### Calculated values of density and volume per atom for crystals of space group R-3m

Using MACE with MACE-MPA-0+D3(BJ), I obtained the density and volume per atom of 18 crystals of space group R-3m, listed in the table below. I derived the mean atomic mass from the chemical formula, not from the calculations.

```
crystal   density (g/cm³)  mean atomic mass (u)  volume per atom (Å³)
HfBrN               8.073                  90.8                 18.68
GaCuO2              6.139                  41.3                 11.18
BaMnO3              5.929                  48.1                 13.46
CaZn3O4             5.755                  37.5                 10.83
As                  5.725                  74.9                 21.73
ScAgO2              5.509                  46.2                 13.93
Se                  5.333                  79.0                 24.59
CdBr2               5.278                  90.7                 28.55
Sc4InN5             5.268                  36.5                 11.50
MgZnO2              5.225                  30.4                  9.67
GaAl3N4             5.080                  25.8                  8.45
NaSbSe2             5.010                  75.7                 25.08
NaCoO2              4.918                  28.5                  9.62
Rb2Sn2O3            4.544                  65.2                 23.82
GaP                 4.170                  50.3                 20.05
ZnCl2               3.546                  45.4                 21.27
ScHO2               3.223                  19.5                 10.04
KYS2                3.164                  48.0                 25.21
```

There is a general tendency for the volume per atom to be larger when the mean atomic mass is higher. The tendency does not hold for HfBrN and KYS2. The mean atomic mass of HfBrN is higher (90.8 u, against 48.0 u for KYS2). Its volume per atom is smaller (18.68 Å³, against 25.21 Å³).